Listed below are 12 crystals that contain lithium together with their maximum zone-centre phonon frequency without LO shift, band gap and elastic constant C12. These quantities were computed with PBE, and the calculations were run in the unnamed code.

```
crystal     structure  max. phonon at Γ, no LO shift (cm⁻¹)  band gap (eV)  C12 (GPa)
Li2MgSn        P4/mmm                                341.86          0.000         -3
NaLiSc2Te4     P4/mmm                                246.44          0.000         17
LiYTeSe          P3m1                                294.85          1.038         22
LiSbS3            R3c                                314.49          0.509         26
Li3AgBrCl3       I4mm                                288.23          2.352         28
Li4CuAgSb2        R3m                                364.72          0.384         30
Li2ZnSeO       P4/mmm                                484.37          0.222         36
NaLiTa2O6         R32                                902.60          2.997         51
Li2TaAsO6         R-3                                833.74          2.653         53
Li2TaPO6          R-3                                901.26          3.554         56
Li2Mn3CdO8       R-3m                                625.36          0.932         73
LiZnC12        P6/mmm                               1387.44          0.000         96
```

In general, the elastic constant C12 tends to be higher where the maximum zone-centre phonon frequency without LO shift is higher. One deviation concerns Li2MgSn and Li3AgBrCl3. The maximum zone-centre phonon frequency without LO shift is higher for Li2MgSn, at 341.86 cm⁻¹ against 288.23 cm⁻¹, but the elastic constant C12 of Li2MgSn, -3 GPa, is lower than that of Li3AgBrCl3, 28 GPa.

Band gaps from PBE are, as a rule, somewhat smaller than the measured ones.